This table collects Tersoff results for the maximum shift of a host atom and outward shift of the neighbours of 19 silicon vacancies. I performed the calculations with LAMMPS 22 Jul 2025.

| crystal | crystal structure | defect | max. shift of a host atom (Å) | mean outward shift of neighbours (Å) |
|---|---|---|---|---|
| Si15Ge | Cm | Si vacancy (site 12 of 15), cell of 47 atoms | 0.7 | −0.24 |
| SiGe2 | P3m1 | Si vacancy (site 1 of 2), cell of 23 atoms | 0.1 | 0.13 |
| SiGe6 | R-3m | Si vacancy, cell of 55 atoms | 2.5 | −0.59 |
| Si3Ge | P3m1 | Si vacancy (next to 3 Ge and 1 Si), cell of 35 atoms | 0.2 | 0.14 |
| Si3Ge2 | Imm2 | Si vacancy (site 1 of 6), cell of 29 atoms | 0.3 | 0.23 |
| SiGe3 | P-4m2 | Si vacancy, cell of 31 atoms | 0.1 | 0.14 |
| Si7C | P-43m | Si vacancy (next to 4 Si), cell of 31 atoms | 0.5 | −0.34 |
| Si15C | Amm2 | Si vacancy (site 5 of 11), cell of 31 atoms | 0.5 | 0.38 |
| Si7Ge5 | Cm | Si vacancy (site 5 of 7), cell of 35 atoms | 0.3 | 0.18 |
| Si4Ge | C2/m | Si vacancy (site 2 of 4), cell of 29 atoms | 0.2 | 0.18 |
| Si5Ge3 | P3m1 | Si vacancy (site 4 of 5), cell of 31 atoms | 0.8 | 0.61 |
| Si9Ge | Cm | Si vacancy (site 8 of 9), cell of 29 atoms | 0.2 | 0.24 |
| SiGe7 | Amm2 | Si vacancy, cell of 31 atoms | 0.1 | 0.14 |
| SiGe | P3m1 | Si vacancy (site 2 of 4), cell of 31 atoms | 0.2 | 0.13 |
| SiO2 | Ima2 | Si vacancy, cell of 47 atoms | 0.7 | 0.06 |
| Si13Ge3 | R3m | Si vacancy (site 3 of 5), cell of 31 atoms | 0.8 | 0.19 |
| SiC | P3m1 | Si vacancy (site 1 of 3), cell of 23 atoms | 0.4 | 0.32 |
| Si9Ge5 | C2 | Si vacancy (site 2 of 5), cell of 27 atoms | 0.3 | 0.20 |
| Si11Ge | Cm | Si vacancy (site 1 of 11), cell of 35 atoms | 0.2 | 0.24 |

In terms of outward shift of the neighbours, the Si vacancy in Si5Ge3 (0.61 Å) and the Si vacancy in SiGe6 (−0.59 Å) mark the two ends of the set. In these data, knowing the outward shift of the neighbours of a crystal says little about its maximum shift of a host atom.